This table holds calculated bulk moduli for 15 crystals that contain oxygen, obtained with PBE in the unnamed code. The mean atomic mass was derived from the formula rather than computed.

| crystal | mean atomic mass (u) | bulk modulus (GPa) |
|---|---|---|
| BaZrO3 (cubic perovskite) | 55.3 | 150 |
| TeO2 (Pbca) | 53.2 | 16 |
| HgCr2O4 (spinel) | 52.7 | 159 |
| SnO2 (P4_2/mnm) | 50.2 | 168 |
| HfSiO4 (I4_1/amd) | 45.1 | 210 |
| RuO2 (rutile) | 44.4 | 251 |
| Ga2O3 (corundum) | 37.5 | 199 |
| GaAsO4 (P3_121) | 34.8 | 34 |
| K2O (antifluorite) | 31.4 | 27 |
| TiO2 (I4_1/amd) | 26.6 | 173 |
| ZnAl2O4 (spinel) | 26.2 | 188 |
| Na2O (antifluorite) | 20.7 | 45 |
| SiO2 (C2/c) | 20.0 | 86 |
| LiAlO2 (R-3m) | 16.5 | 136 |
| BeO (wurtzite) | 12.5 | 209 |

No clear relation between bulk modulus and mean atomic mass showed up in this table. For bulk modulus, the extremes were RuO2 at 251 GPa and TeO2 at 16 GPa.